Calculated volume per atom and lattice parameter c for crystals of space group I-42d that contain selenium

Calculations with PET-OMAD-S in UPET 0.3.1 supplied the volume per atom and lattice parameter c shown for the 14 crystals of space group I-42d that contain selenium in this table.

| crystal | volume per atom (Å³) | c (Å) |
|---|---|---|
| Hg2TeSe | 31.646 | 12.631 |
| MgCdSe2 | 27.126 | 12.048 |
| CuAsSe2 | 23.668 | 11.860 |
| InAgSe2 | 27.309 | 11.852 |
| TlCuSe2 | 25.087 | 11.757 |
| LiInSe2 | 25.834 | 11.660 |
| AlAuSe2 | 23.884 | 11.175 |
| GaAgSe2 | 24.305 | 11.105 |
| GaCuSe2 | 21.484 | 11.065 |
| AlAgSe2 | 24.073 | 11.044 |
| AlCuSe2 | 21.291 | 11.018 |
| Zn2SeS | 20.721 | 10.976 |
| LiAlSe2 | 22.886 | 10.755 |
| CuBSe2 | 16.545 | 9.630 |

Crystals with a larger volume per atom tend to have a larger lattice parameter c as well, though the trend is not strict. Compare LiInSe2 with CuAsSe2. The former has the larger volume per atom, 25.834 Å³ against 23.668 Å³, but its lattice parameter c is smaller, 11.660 Å against 11.860 Å. LiAlSe2 is also an exception when set beside AlCuSe2, because its volume per atom of 22.886 Å³ is larger than the 21.291 Å³ of AlCuSe2 while its lattice parameter c of 10.755 Å is smaller than the 11.018 Å of AlCuSe2.